# Table of elastic constant C13, maximum zone-centre phonon frequency without LO shift and elastic constant C33 for crystals that contain carbon

Calculations with SevenNet-l3i5 in SevenNet 0.13.0 provide the elastic constant C13, maximum zone-centre phonon frequency without LO shift and elastic constant C33 of 18 crystals that contain carbon, which are given in the table below.

<table>
<tr><th>crystal</th><th>structure</th><th>C13 (GPa)</th><th>max. phonon at Γ, no LO shift (cm⁻¹)</th><th>C33 (GPa)</th></tr>
<tr><td>VSiSnC</td><td>P3m1</td><td>124</td><td>899.8</td><td>292.5</td></tr>
<tr><td>HfSi5SnC5</td><td>P3m1</td><td>79</td><td>876.8</td><td>320.7</td></tr>
<tr><td>Ta2V3C5</td><td>P-6m2</td><td>123</td><td>784.6</td><td>699.8</td></tr>
<tr><td>Ta2VCN2</td><td>P3m1</td><td>157</td><td>782.0</td><td>761.3</td></tr>
<tr><td>TiSiC2</td><td>R3m</td><td>95</td><td>733.0</td><td>280.4</td></tr>
<tr><td>Ta4V2C3N3</td><td>P-62m</td><td>175</td><td>704.4</td><td>726.1</td></tr>
<tr><td>Ta2Mo3C5</td><td>P-6m2</td><td>148</td><td>692.2</td><td>678.1</td></tr>
<tr><td>Ta4C5</td><td>I4/m</td><td>146</td><td>689.1</td><td>586.3</td></tr>
<tr><td>Hf7NbC4</td><td>R3m</td><td>93</td><td>638.5</td><td>216.9</td></tr>
<tr><td>Hf4VCN4</td><td>R3m</td><td>180</td><td>618.5</td><td>366.1</td></tr>
<tr><td>Ta5AlSiC3</td><td>R3m</td><td>162</td><td>587.8</td><td>295.8</td></tr>
<tr><td>NbWSiC</td><td>R3m</td><td>187</td><td>572.5</td><td>342.9</td></tr>
<tr><td>NbAlMoC</td><td>P-6m2</td><td>128</td><td>521.6</td><td>243.9</td></tr>
<tr><td>MoGeSnC</td><td>P3m1</td><td>69</td><td>517.0</td><td>152.4</td></tr>
<tr><td>ZrNbC</td><td>R3m</td><td>94</td><td>517.0</td><td>218.8</td></tr>
<tr><td>TaWC</td><td>R3m</td><td>172</td><td>506.2</td><td>309.3</td></tr>
<tr><td>Zr3C</td><td>P6_322</td><td>65</td><td>435.7</td><td>139.0</td></tr>
<tr><td>BaNa4CS</td><td>P-6m2</td><td>7</td><td>270.6</td><td>48.9</td></tr>
</table>

Of the crystals listed, NbWSiC has the highest elastic constant C13, 187 GPa, and BaNa4CS the lowest, 7 GPa. On the whole, the crystals with the higher elastic constant C33 are also those with the higher elastic constant C13.

Ta2V3C5 and Ta5AlSiC3 form an exception: with elastic constant C33 values of 699.8 GPa and 295.8 GPa, the elastic constant C13 of Ta2V3C5 (123 GPa) is lower than that of Ta5AlSiC3 (162 GPa). Comparing HfSi5SnC5 with NbAlMoC yields one more exception: the elastic constant C33 is higher for HfSi5SnC5 (320.7 GPa) than for NbAlMoC (243.9 GPa), but the elastic constant C13 of HfSi5SnC5 (79 GPa) is lower than that of NbAlMoC (128 GPa).